**Density of states near the Fermi level and Fermi velocity for a set of crystals that contain iridium**

The table below lists the density of states near the Fermi level and Fermi velocity of 7 crystals that contain iridium, as calculated with LDA in Quantum ESPRESSO 7.5. All structures used here were previously relaxed with r2SCAN. Unlike the other columns, the mean atomic mass is obtained from the formula alone and not from the calculations.

```
crystal,mean atomic mass (u),DOS within 0.2 eV of the Fermi level (states/eV per atom),mean Fermi velocity (×10⁵ m/s)
MgIr2Si (Heusler),109.21,0.4,3.2
TiIrRuW (P4mm),131.25,1.0,2.8
TaCoIrRu (Pmmm),133.29,0.9,3.9
IrAs (NiAs type),133.57,0.5,6.8
PtIr (Cmmm),193.65,1.2,5.6
PtIr (R-3m),193.65,1.4,4.8
IrPb (CsCl type),199.71,1.4,3.5
```

A tendency can be seen for the mean atomic mass to be higher in those crystals whose density of states near the Fermi level is higher. The tendency does not hold for TiIrRuW and IrAs. With a density of states near the Fermi level of 1.0 states/eV per atom, TiIrRuW exceeds IrAs (0.5 states/eV per atom) in this respect, but its mean atomic mass of 131.25 u is lower than that of IrAs, which is 133.57 u.